## Computed density of states near the Fermi level, change in volume per atom and distance to the site's neighbours of point defects in crystals that contain tellurium

We report the density of states near the Fermi level, change in volume per atom and distance to the site's neighbours of 10 point defects in crystals that contain tellurium. All values were computed with r2SCAN+D3(BJ) in VASP.

| crystal | crystal structure | defect | DOS within 0.4 eV of the Fermi level (states/eV per atom) | change in volume (%) | mean distance to neighbours (Å) |
|---|---|---|---|---|---|
| Pt3TeSe5 | P3m1 | Al-doped, cell of 36 atoms | 0.18 | -0.18 | 2.567 |
| HfTiTe2Se2 | P3m1 | Ga-doped, cell of 24 atoms | 0.22 | 1.34 | 2.724 |
| Pt4Te3Se5 | P3m1 | 6.67% Bi | 0.27 | 0.51 | 2.737 |
| HfTe2 | CdI2 type | Ta-doped, cell of 27 atoms | 0.28 | -1.79 | 2.821 |
| MoTeSe | Pmn2_1 | 12.5% As | 0.30 | -2.60 | 2.536 |
| In2Sb2Te5Se | Cm | 20% Bi | 0.33 | -1.24 | 3.089 |
| TiMoTe2Se2 | P3m1 | Bi-doped, cell of 24 atoms | 0.38 | 1.31 | 2.884 |
| CuTe | Pmmn | 12.5% Bi | 0.39 | -0.24 | 2.776 |
| TiTe2 | CdI2 type | Nb-doped, cell of 27 atoms | 0.48 | -0.09 | 2.796 |
| TaNbTe2SeS | P3m1 | N-doped, cell of 36 atoms | 0.67 | -0.71 | 2.030 |

The density of states near the Fermi level and the distance to the site's neighbours show no clear relation in this table. The distance to the site's neighbours reaches its maximum of 3.089 Å for In2Sb2Te5Se with 20% Bi. Its minimum, 2.030 Å, belongs to N-doped TaNbTe2SeS.